Calculated density and volume per atom of crystals that contain zirconium

Here are the density and volume per atom I calculated for 14 crystals that contain zirconium, using PET-OMAD-S as implemented in UPET. Unlike the other columns, the mean atomic mass was not calculated but simply taken from the formula.

\begin{tabular}{lrrr}
\hline
crystal & mean atomic mass (u) & density (g/cm³) & volume per atom (Å³) \\
\hline
CaMg14Zr (P-6m2) & 29 & 2.11 & 23.2 \\
ZrHfTi2O8 (Pm) & 41 & 3.70 & 18.5 \\
MgZr2PbS6 (Pmm2) & 61 & 3.71 & 27.2 \\
ZrMoO5 (Pmn2\_1) & 38 & 4.43 & 14.3 \\
Zr3P2S3 (P-62m) & 54 & 4.68 & 19.1 \\
CaZrSi2Ge2 (Imm2) & 55 & 4.72 & 19.5 \\
SrCaZrTiO6 (P-42c) & 36 & 4.88 & 12.3 \\
Zr3Sn3N8 (P-6) & 53 & 5.23 & 16.8 \\
ZrHf2Si3N8 (P1) & 46 & 6.59 & 11.6 \\
Zr2HfO6 (I4/mmm) & 51 & 7.86 & 10.7 \\
Zr2HfWSi4 (Pm) & 82 & 8.42 & 16.2 \\
Zr2HfTiN4 (Cmmm) & 58 & 8.67 & 11.1 \\
ZrHf3O8 (P-4m2) & 63 & 9.56 & 10.9 \\
Zr3Hf3TiN7 (I4mm) & 68 & 10.02 & 11.3 \\
\hline
\end{tabular}

The density and the volume per atom broadly run against each other here, so that a higher density usually comes with a smaller volume per atom. An example that does not follow the pattern is Zr3Hf3TiN7, whose density of 10.02 g/cm³ exceeds the 7.86 g/cm³ of Zr2HfO6, while the volume per atom of Zr3Hf3TiN7 (11.3 Å³) is larger than that of Zr2HfO6 (10.7 Å³). Density is the mean atomic mass divided by the volume per atom, so the larger volume per atom of Zr3Hf3TiN7 is outweighed by its heavier atoms, 68 u on average against 51 u for Zr2HfO6. That is why Zr3Hf3TiN7 ends up the denser of the two. The volume per atom ranges from 10.7 Å³ for Zr2HfO6 up to 27.2 Å³ for MgZr2PbS6.